### Table of maximum atomic spin moments for crystals of two elements

This table lists the maximum atomic spin moments of 9 crystals of two elements, which I calculated with LAK in VASP 6.6.1. I took the crystal structures as relaxed with PBEsol and did not relax them again. Unlike the other columns, the mean atomic mass needs no calculation beyond the formula.

```
crystal  structure  mean atomic mass (u)  max. spin moment of an atom (μB)
EuTl2     P6_3/mmc                186.91                              6.50
MnSb          Cmcm                 88.35                              3.30
FePd        P4/mmm                 81.13                              3.23
Co2Ru    CdI2 type                 72.98                              2.02
Nd2O3        P-3m1                 67.30                              2.72
NiCu          Fdd2                 61.12                              0.62
NiO      rock salt                 37.35                              1.71
FeB           Pnma                 33.33                              2.25
VF3           R-3c                 26.98                              1.87
```

Of all the crystals here, EuTl2 has the largest maximum atomic spin moment (6.50 μB) and NiCu the smallest maximum atomic spin moment (0.62 μB). Most crystals with a larger maximum atomic spin moment also come out with a higher mean atomic mass. Compare FeB with NiCu. With 2.25 μB against 0.62 μB, FeB has a larger maximum atomic spin moment, yet its mean atomic mass of 33.33 u is lower than the 61.12 u of NiCu.